Crystals that contain cadmium: computed mean nearest-neighbour distance, Fermi velocity and band gap

For 8 crystals that contain cadmium, the mean nearest-neighbour distance, Fermi velocity and band gap were calculated with PBEsol using VASP 6.6.1, and the results are collected in the following table.

```
crystal	structure	mean nearest-neighbour distance (Å)	mean Fermi velocity (×10⁵ m/s)	band gap (eV)
NaCd	Pmmn	3.1373	9.4	0.0
CdSnTe2	P4/mmm	3.0669	6.6	0.0
HfCd3	I4/mmm	3.0390	4.5	0.0
LiCdAuSn	F-43m	2.8994	10.2	0.0
TiCd	R-3m	2.8908	3.0	0.0
GaCdAgPt	F-43m	2.7746	10.0	0.0
CdCu3	Pmmm	2.5346	10.6	0.0
CdSiSeC	P3m1	2.0510	3.1	0.0
```

As far as this table shows, the mean nearest-neighbour distance cannot be told from the Fermi velocity. NaCd has the largest mean nearest-neighbour distance in the table, 3.1373 Å, and CdSiSeC the smallest mean nearest-neighbour distance, 2.0510 Å.